Here we compare 11 crystals that contain zirconium. For each one the table gives the Young's modulus and density of states near the Fermi level. The values come from LDA calculations in CP2K 2026.2.

| crystal | structure | Young's modulus (GPa) | DOS within 0.2 eV of the Fermi level (states/eV per atom) |
|---|---|---|---|
| ZrSi | Pnma | 255 | 0.248 |
| ZrAs | rock salt | 183 | 0.477 |
| ZrSi | rock salt | 140 | 0.238 |
| ZrSnSe4 | P2/m | 46 | 0.251 |
| ZrTiPTe2 | R3m | 84 | 0.434 |
| ZrMoN2 | P-6m2 | 375 | 0.577 |
| ZrC | rock salt | 436 | 0.151 |
| ZrTe2 | CdI2 type | 58 | 0.316 |
| ZrTiN | Pmn2_1 | 279 | 0.508 |
| Zr4CN3 | Pm-3m | 444 | 0.282 |
| ZrZn3 | Cu3Au type | 144 | 0.632 |

We find no clear link between the Young's modulus and the density of states near the Fermi level in these crystals. ZrSnSe4 shows the lowest Young's modulus, 46 GPa. Zr4CN3 shows the highest, 444 GPa. The mean Young's modulus is 366 GPa for the 3 crystals that contain nitrogen and 168 GPa for all others.